### Crystals that contain oxygen: Poisson's ratio, effective electron mass, shear modulus and bulk modulus

Below are 10 crystals that contain oxygen. For each one the Poisson's ratio, effective electron mass, shear modulus and bulk modulus were calculated with PBE+U, using the unnamed plane-wave code.

| crystal | structure | Poisson's ratio | electron mass (mₑ) | shear modulus (GPa) | bulk modulus (GPa) |
|---|---|---|---|---|---|
| La2ZrPbO6 | R-3 | 0.2882 | 1.85 | 43.16 | 87.5 |
| ZrSiO4 | F-43m | 0.4077 | 0.67 | 20.20 | 102.7 |
| SiGeO4 | F-43m | 0.3572 | 0.48 | 39.78 | 126.0 |
| Zn2AlGa2InO8 | C2/m | 0.2937 | 0.24 | 76.31 | 159.5 |
| La2HfPbO6 | R-3 | 0.2885 | 2.15 | 43.83 | 89.0 |
| SnSiO4 | F-43m | 0.4025 | 0.47 | 21.85 | 104.8 |
| La2SnPbO6 | R-3 | 0.2962 | 1.10 | 40.13 | 85.1 |
| ScGaCu2O4 | P-3m1 | 0.3457 | 0.41 | 46.45 | 135.0 |
| ZrGeO4 | Cmmm | 0.2799 | 0.36 | 102.58 | 198.8 |
| GaInCu2O4 | P-3m1 | 0.3596 | 0.34 | 39.20 | 126.5 |

Crystals with a higher bulk modulus mostly have a smaller effective electron mass. Not every pair follows the trend. Take La2HfPbO6 and La2SnPbO6, with a bulk modulus of 89.0 GPa and 85.1 GPa. The effective electron mass values are 2.15 mₑ and 1.10 mₑ. So the effective electron mass of La2HfPbO6 is larger, against the trend.

The mean bulk modulus is 87.2 GPa for the 3 crystals that contain lead. For the others it is 136.2 GPa. Of all the crystals, ZrGeO4 has the highest bulk modulus. It is 198.8 GPa. At the other end stands La2SnPbO6, with 85.1 GPa.